This table holds calculated defect formation energy, maximum atomic spin moment and maximum shift of a host atom for 14 hydrogen interstitials. I ran the calculations in VASP 6.6.1 at the r2SCAN level.

\begin{tabular}{lrrrrr}
\hline
crystal & crystal structure & defect & defect formation energy (eV) & max. spin moment of an atom (μB) & max. shift of a host atom (Å) \\
\hline
Al3As2P & I-4m2 & H interstitial, cell of 31 atoms & 2.068 & 0.112 & 1.120 \\
LiSi2N3 & Cmc2\_1 & H interstitial, cell of 37 atoms & 3.220 & 0.058 & 0.513 \\
Al4As3P & P-43m & H interstitial, cell of 33 atoms & 2.123 & 0.201 & 0.498 \\
B2AsP & P-4m2 & H interstitial, cell of 33 atoms & 2.358 & 0.259 & 0.475 \\
Mg6ZnCdO8 & P2/m & H interstitial, cell of 33 atoms & 2.570 & 0.165 & 0.351 \\
BaTiSi3O9 & P-6c2 & H interstitial, cell of 29 atoms & 1.571 & 0.673 & 0.300 \\
Y2TaNbO8 & C2 & H interstitial, cell of 25 atoms & 1.692 & 0.726 & 0.274 \\
CrO2 & P4\_2/mnm & H interstitial, cell of 25 atoms & -1.091 & 2.369 & 0.240 \\
Ta2O5 & C2/c & H interstitial, cell of 29 atoms & 1.078 & 0.365 & 0.206 \\
Cu2O & Pn-3m & H interstitial, cell of 25 atoms & 1.230 & 0.233 & 0.152 \\
Al2O3 & R-3c & H interstitial, cell of 41 atoms & 3.685 & 0.372 & 0.055 \\
MnB2 & P6/mmm & H interstitial, cell of 25 atoms & 2.332 & 3.049 & 0.040 \\
Ni & fcc & H interstitial, cell of 28 atoms & 0.189 & 0.769 & 0.036 \\
AlF3 & ReO3 type & H interstitial, cell of 33 atoms & 2.457 & 0.394 & 0.012 \\
\hline
\end{tabular}

In this table the largest maximum shift of a host atom belongs to the H interstitial in Al3As2P, with 1.120 Å, and the smallest maximum shift of a host atom to the H interstitial in AlF3, with 0.012 Å. Where the maximum atomic spin moment is larger, the maximum shift of a host atom tends to be smaller. The tendency does not hold for the H interstitial in BaTiSi3O9 and the H interstitial in Cu2O. The maximum atomic spin moment of the H interstitial in BaTiSi3O9 is larger (0.673 μB against 0.233 μB), but its maximum shift of a host atom (0.300 Å) is larger than that of the H interstitial in Cu2O (0.152 Å).